**Computed densities of states near the Fermi level of selected crystals that contain tin**

Calculations with r2SCAN in GPAW 26.7.0 supplied the densities of states near the Fermi level shown below for 10 crystals that contain tin. Unlike the other columns, the mean atomic mass comes from the formula rather than from the calculations.

```
crystal,structure,mean atomic mass (u),DOS within 0.2 eV of the Fermi level (states/eV per atom)
HfTaSnO6,Imm2,63.79,0.115
CuAuSn2,Pnnm,124.48,0.312
Zn2SnTe2Se,P-3m1,97.27,0.168
Si3Ge3SnC,Pm,54.11,0.118
CuAgSn,I4mm,96.71,0.286
ReSnTe4,P2/m,135.89,0.437
GeSnP2,I-42d,63.32,0.231
MoSn,P2_13,107.33,0.903
Cu2AgSn,R3m,88.42,0.212
Nb2SnC,P6_3/mmc,79.13,0.411
```

A higher mean atomic mass generally goes with a higher density of states near the Fermi level in this table, with some exceptions. Compared with Nb2SnC, Zn2SnTe2Se has the higher mean atomic mass (97.27 u against 79.13 u) and yet the lower density of states near the Fermi level (0.168 states/eV per atom against 0.411 states/eV per atom). At one end of the range stands MoSn, with a density of states near the Fermi level of 0.903 states/eV per atom. At the other stands HfTaSnO6, with 0.115 states/eV per atom.